Table of surface energy, electron affinity, mean nearest-neighbour distance and band gap for films with (10-10) faces that contain oxygen

The table below lists surface energy, electron affinity, mean nearest-neighbour distance and band gap for 12 films with (10-10) faces that contain oxygen. All values were calculated with r2SCAN in VASP 6.6.1.

| crystal | crystal structure | film | surface energy (J/m²) | electron affinity (eV) | mean nearest-neighbour distance (Å) | band gap (eV) |
|---|---|---|---|---|---|---|
| LiGaPb2O6(10-10) | P-31m | 14.0 Å | 1.25 | 6.066 | 1.9743 | 0.527 |
| HfSiO4(10-10) | P6_3mc | 5.1 Å | 0.49 | 2.693 | 1.6852 | 5.275 |
| AlInO3(10-10) | P6_3/mmc | 8.5 Å | 1.13 | 3.960 | 1.9016 | 1.913 |
| MgZnO2(10-10) | R-3m | 3.5 Å | 1.75 | 3.678 | 1.9763 | 1.923 |
| MgO(10-10) | wurtzite | 5.7 Å | 1.47 | 2.239 | 1.8910 | 3.549 |
| HfGeO4(10-10) | P6_3mc | 5.2 Å | 1.25 | 4.297 | 1.7667 | 1.583 |
| ScAl2GaO6(10-10) | P-3m1 | 10.9 Å | 1.36 | 3.243 | 1.8732 | 2.992 |
| SiO2(10-10) | R32 | 4.6 Å | 1.21 | 2.958 | 1.6017 | 4.440 |
| GaSiO3(10-10) | P-31m | 8.1 Å | 1.35 | 3.985 | 1.7321 | 3.758 |
| KAlMo2O8(10-10) | P-3m1 | 4.9 Å | 2.25 | 5.957 | 1.8005 | 0.530 |
| YAuO2(10-10) | P6_3/mmc | 12.2 Å | 0.81 | 2.619 | 2.0680 | 3.006 |
| ZnO(10-10) | wurtzite | 8.5 Å | 1.10 | 4.511 | 1.9047 | 1.377 |

The electron affinity of LiGaPb2O6(10-10) is the largest here, 6.066 eV. The electron affinity of MgO(10-10) is the smallest, 2.239 eV. Crystals with a larger electron affinity mostly have a smaller band gap. It is a tendency, not a strict rule. GaSiO3(10-10) is one case that doesn't fit. Its electron affinity of 3.985 eV is larger than the 3.243 eV of ScAl2GaO6(10-10). Its band gap of 3.758 eV is larger than the 2.992 eV of ScAl2GaO6(10-10).